**Computed electron affinity and band gap for single layers**

I computed the electron affinity and band gap for 6 single layers with HSEsol, using VASP, and collect the results in the following table. I did not relax the structures again, as this had been done beforehand with PBE+D3(BJ).

```json
[
  {"crystal": "SnO2", "electron affinity (eV)": 5.53, "band gap (eV)": 4.2},
  {"crystal": "TiCdCl6", "electron affinity (eV)": 5.44, "band gap (eV)": 3.3},
  {"crystal": "SnSe2", "electron affinity (eV)": 5.16, "band gap (eV)": 1.4},
  {"crystal": "SnS2", "electron affinity (eV)": 5.05, "band gap (eV)": 2.3},
  {"crystal": "AuI", "electron affinity (eV)": 2.96, "band gap (eV)": 2.6},
  {"crystal": "MgCl2", "electron affinity (eV)": 1.86, "band gap (eV)": 7.4}
]
```

I find the largest band gap for MgCl2 (7.4 eV) and the smallest for SnSe2 (1.4 eV). The band gap and the electron affinity do not appear to be related in any clear way here. The mean band gap is 2.6 eV among the 3 crystals that contain tin and 4.4 eV among the others.